I calculated the density and volume per atom of 11 crystals of space group R-3m that contain hydrogen with PBE, using VASP 6.6.1, and collect the results in the table below. The mean atomic mass follows from the formula and does not depend on the calculations.

```
crystal,density (g/cm³),mean atomic mass (u),volume per atom (Å³)
Tl2H,9.470,136.6,23.95
Tl3H2,9.274,123.0,22.03
CdH,6.794,56.7,13.86
Rb2ZrH4,2.956,38.0,21.36
Nb2H3,5.834,37.8,10.75
RbH2,2.284,29.2,21.20
Al3H2,2.447,16.6,11.26
KH2,1.260,13.7,18.06
NaBeH2,1.135,8.5,12.44
NaH2,1.196,8.3,11.57
LiH2,0.729,3.0,6.80
```

- As a rule, though not without exception, a crystal with a higher mean atomic mass also has a higher density here.
- An exception is Rb2ZrH4: its mean atomic mass of 38.0 u is higher than that of Nb2H3 (37.8 u), but its density is lower, 2.956 g/cm³ compared with 5.834 g/cm³.
- The lower density of Rb2ZrH4 compared with Nb2H3, despite its heavier atoms, follows from its volume per atom: 21.36 Å³ for Rb2ZrH4 against 10.75 Å³ for Nb2H3.
- The density increases steadily along the series LiH2 0.729 g/cm³, NaH2 1.196 g/cm³, KH2 1.260 g/cm³, RbH2 2.284 g/cm³, in which a single element moves down its group.
- At 9.470 g/cm³, the density of Tl2H is the highest in the table. The lowest density, 0.729 g/cm³, belongs to LiH2.